Shear modulus and elastic constant C44 for a set of crystals that contain nitrogen

Values of shear modulus and elastic constant C44 were computed with GFN1-xTB in tblite for 13 crystals that contain nitrogen. They are listed below.

| crystal | structure | shear modulus (GPa) | C44 (GPa) |
|---|---|---|---|
| In4AsP2N | R3m | 15.76 | 8.9 |
| In6P5N | P31m | 24.90 | 19.8 |
| Al4Ga2As5N | P3m1 | 25.74 | 20.4 |
| B3SbAs2N2 | P3m1 | 35.95 | 12.3 |
| GaB3As2N2 | P3m1 | 37.94 | 84.1 |
| B6AsN5 | P-62m | 73.29 | 4.2 |
| B6PN5 | R32 | 73.88 | 3.9 |
| HfTi4N5 | R-3m | 109.04 | 108.4 |
| V4C3N | Pm-3m | 112.41 | 97.0 |
| ZrTi4N5 | R-3m | 119.93 | 115.0 |
| Ti4C3N | Pm-3m | 136.67 | 135.3 |
| B4P3N | P6_3mc | 163.80 | 137.0 |
| Si5GeN8 | R-3m | 174.39 | 161.3 |

With 161.3 GPa, Si5GeN8 has the highest elastic constant C44 in the table, while B6PN5 has the lowest, 3.9 GPa. Crystals with a higher elastic constant C44 mostly also have a higher shear modulus. In6P5N has a higher elastic constant C44 than B6PN5 (19.8 GPa against 3.9 GPa), but its shear modulus is lower (24.90 GPa against 73.88 GPa). The same kind of exception occurs for Al4Ga2As5N and B6AsN5. Although Al4Ga2As5N has the higher elastic constant C44 of the two (20.4 GPa against 4.2 GPa), its shear modulus is lower: 25.74 GPa against 73.29 GPa. The mean elastic constant C44 is 26.0 GPa for the 5 crystals that contain arsenic and 97.2 GPa for all other crystals in the table.